We calculate the basal-plane Drude plasma energy, density and mean nearest-neighbour distance of 19 crystals of two elements with LDA in SIESTA, and the table below gives the results.

<table>
<tr><th>crystal</th><th>structure</th><th>basal-plane Drude plasma energy (eV)</th><th>density (g/cm³)</th><th>mean nearest-neighbour distance (Å)</th></tr>
<tr><td>AgPb</td><td>P4/mmm</td><td>7.840</td><td>11.909</td><td>3.06</td></tr>
<tr><td>MoSi2</td><td>I4/mmm</td><td>2.216</td><td>6.428</td><td>2.58</td></tr>
<tr><td>TiH2</td><td>I4/mmm</td><td>3.144</td><td>4.056</td><td>1.88</td></tr>
<tr><td>AgAu</td><td>P4/mmm</td><td>8.787</td><td>15.529</td><td>2.83</td></tr>
<tr><td>TiSe2</td><td>CdI2 type</td><td>3.142</td><td>5.598</td><td>2.53</td></tr>
<tr><td>IrRu</td><td>P4/mmm</td><td>10.311</td><td>18.104</td><td>2.67</td></tr>
<tr><td>Pt2Si</td><td>I4/mmm</td><td>6.194</td><td>15.331</td><td>2.45</td></tr>
<tr><td>TiTe2</td><td>CdI2 type</td><td>3.668</td><td>6.752</td><td>2.73</td></tr>
<tr><td>RhIr</td><td>R-3m</td><td>10.235</td><td>18.147</td><td>2.67</td></tr>
<tr><td>ZrH2</td><td>I4/mmm</td><td>3.717</td><td>5.873</td><td>2.06</td></tr>
<tr><td>TiAl</td><td>P4/mmm</td><td>5.217</td><td>4.040</td><td>2.77</td></tr>
<tr><td>ZrF2</td><td>I4/mmm</td><td>2.607</td><td>5.942</td><td>2.28</td></tr>
<tr><td>AuPd</td><td>P4/mmm</td><td>6.791</td><td>16.500</td><td>2.76</td></tr>
<tr><td>PdTe2</td><td>CdI2 type</td><td>6.060</td><td>8.399</td><td>2.70</td></tr>
<tr><td>IrW</td><td>P4/mmm</td><td>7.801</td><td>21.534</td><td>2.74</td></tr>
<tr><td>Al2Cu</td><td>CdI2 type</td><td>8.359</td><td>4.694</td><td>2.53</td></tr>
<tr><td>ZnPd</td><td>P4/mmm</td><td>6.490</td><td>10.831</td><td>2.59</td></tr>
<tr><td>AuRh</td><td>P4/mmm</td><td>6.932</td><td>16.718</td><td>2.76</td></tr>
<tr><td>RuRe</td><td>WC type</td><td>7.623</td><td>17.381</td><td>2.66</td></tr>
</table>

We see basal-plane Drude plasma energy and density move together in most rows: a crystal with a higher basal-plane Drude plasma energy usually has a higher density. The tendency does not hold for Al2Cu and Pt2Si. Although Al2Cu has the higher basal-plane Drude plasma energy of the two, 8.359 eV against 6.194 eV, its density of 4.694 g/cm³ is lower than the 15.331 g/cm³ of Pt2Si. With almost equal basal-plane Drude plasma energy, 7.840 eV for AgPb and 7.801 eV for IrW, the two crystals still differ clearly in density (11.909 g/cm³ and 21.534 g/cm³). Volumes from LDA tend to be slightly smaller than measured ones, which makes densities slightly too high.